The table lists the defect formation energy and gap between filled and empty levels of 11 point defects in crystals that contain oxygen. All values were calculated with PBEsol in VASP 6.6.1.

| crystal | crystal structure | defect | defect formation energy (eV) | gap between filled and empty levels (eV) |
|---|---|---|---|---|
| AlGa2InO6 | Cm | O vacancy (next to 2 Ga and 1 In), cell of 29 atoms | 3.04 | 1.90 |
| ZrTi3O8 | Cmmm | Ti vacancy (site 2 of 2), cell of 23 atoms | 15.22 | 0.00 |
| BaTi2PbO6 | I4mm | Li interstitial, cell of 31 atoms | 0.03 | 0.00 |
| Al3GaO6 | Cm | Ga-on-Al antisite (site 3 of 3), cell of 30 atoms | 2.80 | 3.65 |
| Zr2HfTiO8 | I-4 | Hf interstitial, cell of 25 atoms | 1.98 | 0.14 |
| CrFeO3 | R32 | Fe vacancy, cell of 39 atoms | 2.11 | 0.00 |
| YScSi2O7 | C2 | O vacancy (site 1 of 4), cell of 32 atoms | 6.03 | 2.81 |
| La3YO6 | P3m1 | La vacancy (site 1 of 3), cell of 39 atoms | 12.39 | 0.00 |
| Mg2ZnO3 | P2_1/m | O vacancy (next to 3 Mg and 3 Zn), cell of 23 atoms | 5.11 | 2.18 |
| MgZnSn2O6 | R3 | Sn-on-Mg antisite, cell of 40 atoms | 4.79 | 0.58 |
| ZnAlGaO4 | R3m | Ga-on-Zn antisite, cell of 28 atoms | 0.25 | 0.00 |

Of all entries, the Ti vacancy in ZrTi3O8 shows the highest defect formation energy (15.22 eV). The lowest defect formation energy belongs to the Li interstitial in BaTi2PbO6 (0.03 eV). These data show no clear trend of defect formation energy with gap between filled and empty levels.

All defects here carry no charge. Atoms are exchanged with the pure elements in computing their energies.